Calculations with PET-OMAD-S in UPET 0.3.1 gave the elastic constant C12, elastic constant C11, maximum zone-centre phonon frequency without LO shift and elastic constant C33 shown below for 10 crystals of four elements.

```
crystal	structure	C12 (GPa)	C11 (GPa)	max. phonon at Γ, no LO shift (cm⁻¹)	C33 (GPa)
TiTaVC2	R3m	96.08	409.3	670	372.02
VGaGeC	R3m	81.00	121.1	603	213.49
ZnCu2GeS4	I-42m	69.85	107.9	363	109.48
Ga2InBiN2	P3m1	62.85	149.8	675	122.16
Ga5As2P2N	R3m	58.79	135.1	570	167.72
GaCuBTe4	I-4	45.39	70.1	558	47.07
Sr2MgWSe6	I4/m	41.93	77.7	292	87.79
Li4Ga2CdPd	R3m	37.51	112.7	393	118.18
AlIn2SbAs2	I-4m2	26.29	86.5	325	71.24
Cs2AuPBr6	P4/mmm	22.37	68.7	216	30.09
```

Sorting by elastic constant C12 shows a tendency: a higher elastic constant C12 is usually paired with a higher elastic constant C33. ZnCu2GeS4 departs from the tendency relative to Ga5As2P2N: a higher elastic constant C12 (69.85 GPa against 58.79 GPa) with a lower elastic constant C33 (109.48 GPa against 167.72 GPa). Another deviation occurs between GaCuBTe4 and Li4Ga2CdPd. The elastic constant C12 is higher for GaCuBTe4 (45.39 GPa) than for Li4Ga2CdPd (37.51 GPa), whereas the elastic constant C33 is lower for GaCuBTe4 (47.07 GPa) than for Li4Ga2CdPd (118.18 GPa).